# Table: Fermi velocity and density of states near the Fermi level of crystals of three elements

We calculated Fermi velocity and density of states near the Fermi level for 17 crystals of three elements. The method was LDA and the program was SIESTA. The results are collected in the table below. The atomic positions and cell shapes had already been relaxed with PBEsol. The present calculations start from those structures. The mean atomic mass follows from the formula alone. No calculation of the crystal is needed for it.

<table>
<tr><th>crystal</th><th>structure</th><th>mean Fermi velocity (×10⁵ m/s)</th><th>DOS within 0.2 eV of the Fermi level (states/eV per atom)</th><th>mean atomic mass (u)</th></tr>
<tr><td>PtIrSi</td><td>half-Heusler</td><td>10.46</td><td>0.297</td><td>138.46</td></tr>
<tr><td>Ga2TeS</td><td>R-3m</td><td>9.03</td><td>0.397</td><td>74.78</td></tr>
<tr><td>PdPtSn2</td><td>P-3m1</td><td>8.79</td><td>0.416</td><td>134.73</td></tr>
<tr><td>Li2GaRh</td><td>F-43m</td><td>7.86</td><td>0.325</td><td>46.63</td></tr>
<tr><td>MnNiSb</td><td>half-Heusler</td><td>7.81</td><td>0.252</td><td>78.46</td></tr>
<tr><td>NbAlIr2</td><td>P4/mmm</td><td>6.66</td><td>0.464</td><td>126.08</td></tr>
<tr><td>TiNbC2</td><td>P4/mmm</td><td>6.38</td><td>0.320</td><td>41.20</td></tr>
<tr><td>ZrNbC2</td><td>R-3m</td><td>6.32</td><td>0.314</td><td>52.04</td></tr>
<tr><td>WMoC2</td><td>Pmm2</td><td>5.13</td><td>0.189</td><td>75.95</td></tr>
<tr><td>ZrCu2Pd</td><td>P4/mmm</td><td>3.63</td><td>0.777</td><td>81.18</td></tr>
<tr><td>WSiC2</td><td>R3m</td><td>3.47</td><td>0.393</td><td>58.99</td></tr>
<tr><td>HfTiC</td><td>R3m</td><td>3.29</td><td>0.564</td><td>79.46</td></tr>
<tr><td>TiGaNi2</td><td>Heusler</td><td>2.86</td><td>0.822</td><td>58.74</td></tr>
<tr><td>CoNi2Cu</td><td>C2/m</td><td>2.52</td><td>1.102</td><td>59.97</td></tr>
<tr><td>Ni2BrN</td><td>P-4m2</td><td>2.43</td><td>0.695</td><td>52.82</td></tr>
<tr><td>ScVZn2</td><td>P4/mmm</td><td>1.92</td><td>1.010</td><td>56.66</td></tr>
<tr><td>Ni2NCl</td><td>P-4m2</td><td>1.46</td><td>0.588</td><td>41.71</td></tr>
</table>

Of all the crystals here, CoNi2Cu has the highest density of states near the Fermi level, with 1.102 states/eV per atom. The lowest density of states near the Fermi level is found for WMoC2, with 0.189 states/eV per atom. The Fermi velocity and the density of states near the Fermi level tend to move in opposite directions. A crystal with a higher Fermi velocity usually has a lower density of states near the Fermi level. Ga2TeS and WMoC2 go against this tendency. Ga2TeS has the higher Fermi velocity of the two (9.03 ×10⁵ m/s and 5.13 ×10⁵ m/s), but its density of states near the Fermi level of 0.397 states/eV per atom is higher than that of WMoC2, which is 0.189 states/eV per atom.